## Calculated density of states near the Fermi level, volume per atom and density of crystals of space group P4/mmm that contain nitrogen

We start from a table of 17 crystals of space group P4/mmm that contain nitrogen. For each one it gives the density of states near the Fermi level, volume per atom and density, as calculated with PBEsol in VASP 6.6.1.

```
crystal,DOS within 0.2 eV of the Fermi level (states/eV per atom),volume per atom (Å³),density (g/cm³)
TaWCN,0.511,10.46,15.5
ZrHf3N4,0.294,11.44,12.4
TaMoCN,0.609,10.43,12.1
HfMoN2,0.623,10.64,11.8
HfMoCN,0.594,10.91,11.4
CeHfN2,0.692,13.39,10.7
HfCrN2,0.333,10.26,10.5
ZrHfTi2N4,0.397,10.58,8.3
DyYN2,1.350,14.16,8.2
In2SbN,0.580,21.15,7.2
Nb2SiN,0.605,13.77,6.9
ZrVN2,0.737,10.39,6.8
ZrTi3N4,0.407,10.05,6.0
SrCoNO2,0.744,10.96,5.8
TiAlN2,0.247,8.92,4.8
TiSiCN,0.330,9.21,4.6
BaNa2IN,0.314,25.95,4.1
```

Knowing the density of a crystal here tells us little about its density of states near the Fermi level. The 3 crystals that contain molybdenum have a mean density of 11.8 g/cm³. The others have a mean of 8.0 g/cm³. ZrHfTi2N4 and DyYN2 have nearly the same density (8.3 g/cm³ and 8.2 g/cm³), but clearly different densities of states near the Fermi level (0.397 states/eV per atom and 1.350 states/eV per atom).